### Net spin moments per atom of crystals that contain manganese from calculation

For 10 crystals that contain manganese, the net spin moments per atom given below were calculated with PBEsol using Quantum ESPRESSO 7.5. Unlike the other columns, the mean atomic mass comes directly from the formula, not from the calculations.

| crystal | structure | mean atomic mass (u) | net moment per atom (μB) |
|---|---|---|---|
| Mg3MnO4 | Pm-3m | 24.0 | 0.00 |
| MnFeNiPt | Pmmm | 91.1 | 0.00 |
| BaMn2Pb2 | I4/mmm | 132.3 | 0.00 |
| Mn2AlW | Heusler | 80.2 | 0.24 |
| TaNbMnO6 | P4_2nm | 47.2 | 0.56 |
| SrMnO3 | C222_1 | 38.1 | 0.60 |
| Li2MnF4 | Cmmm | 20.7 | 0.71 |
| Mn2CoNiSi2 | P-3m1 | 47.3 | 0.81 |
| Mn15Co | Pm-3m | 55.2 | 1.03 |
| MnCoNi5Pt | Immm | 75.3 | 1.12 |

The net spin moment per atom does not follow the mean atomic mass in any clear way here.